Defect formation energy and maximum shift of a host atom for point defects in crystals that contain carbon

The table lists the defect formation energy and maximum shift of a host atom of 15 point defects in crystals that contain carbon, calculated with SevenNet-0 in SevenNet.

| crystal | crystal structure | defect | defect formation energy (eV) | max. shift of a host atom (Å) |
|---|---|---|---|---|
| ZrTiC2 | R-3m | Ti-on-Zr antisite, cell of 28 atoms | −0.1 | 0.1 |
| Si5GeC4 | Imm2 | Ge-on-Si antisite (next to 3 C), cell of 30 atoms | 0.9 | 0.1 |
| Ti4CN3 | R-3m | Ti vacancy (next to 3 C and 3 N), cell of 31 atoms | 5.1 | 0.1 |
| Ti3CN2 | Immm | Ti vacancy (site 1 of 2), cell of 29 atoms | 4.7 | 0.1 |
| Si2Ge2SnC | P3m1 | Sn vacancy, cell of 23 atoms | 2.4 | 0.2 |
| Sc3AlC | Pm-3m | Al-on-C antisite, cell of 40 atoms | 4.6 | 0.2 |
| Si4SnC5 | P3m1 | Sn-on-Si antisite (site 4 of 4), cell of 30 atoms | 2.5 | 0.2 |
| Si3SnC4 | P-43m | Si vacancy, cell of 31 atoms | 7.9 | 0.2 |
| Ti2GeC | P6_3/mmc | C interstitial, cell of 33 atoms | 1.5 | 0.2 |
| Ti2GaC | P6_3/mmc | O interstitial, cell of 33 atoms | −2.6 | 0.4 |
| B2CS | R3m | S vacancy, cell of 27 atoms | 1.8 | 0.4 |
| Ta3SiC4 | P-43m | Si vacancy, cell of 31 atoms | 4.5 | 0.5 |
| Si3GeSnC3 | P3m1 | Si vacancy (site 1 of 3), cell of 31 atoms | 5.6 | 0.5 |
| Zr3CN | R32 | Zr interstitial, cell of 31 atoms | 4.4 | 1.2 |
| Si3Ge3SnC | R3m | Cu interstitial, cell of 33 atoms | 1.4 | 2.3 |

Across the table the defect formation energy ranges from −2.6 eV for the O interstitial in Ti2GaC to 7.9 eV for the Si vacancy in Si3SnC4. The maximum shift of a host atom and the defect formation energy show no clear relation in this table.